Computed band gaps for crystals that contain lithium

The following table contains calculated band gaps for 10 crystals that contain lithium. The calculations were done with PBE in Quantum ESPRESSO. I took the geometries from a prior relaxation with PBEsol. Note on the mean atomic mass: it follows from the formula and does not depend on the calculations.

| crystal | structure | mean atomic mass (u) | band gap (eV) |
|---|---|---|---|
| BaSrLi2F6 | P4/mmm | 35 | 6.809 |
| LiCl | rock salt | 21 | 6.522 |
| LiAsF6 | R-3 | 24 | 5.318 |
| LiTi2BiO6 | R3 | 41 | 2.691 |
| Na3Li2ReO6 | C2 | 30 | 2.315 |
| Na2Li2TeO | R3m | 34 | 1.006 |
| Li2F | CdI2 type | 11 | 0.000 |
| Li4VO4 | I-4 | 16 | 0.000 |
| Li3Sn2Bi2 | C2/m | 97 | 0.000 |
| LiSbSeS | Cc | 60 | 0.000 |

For these crystals, knowing the band gap says little about the mean atomic mass.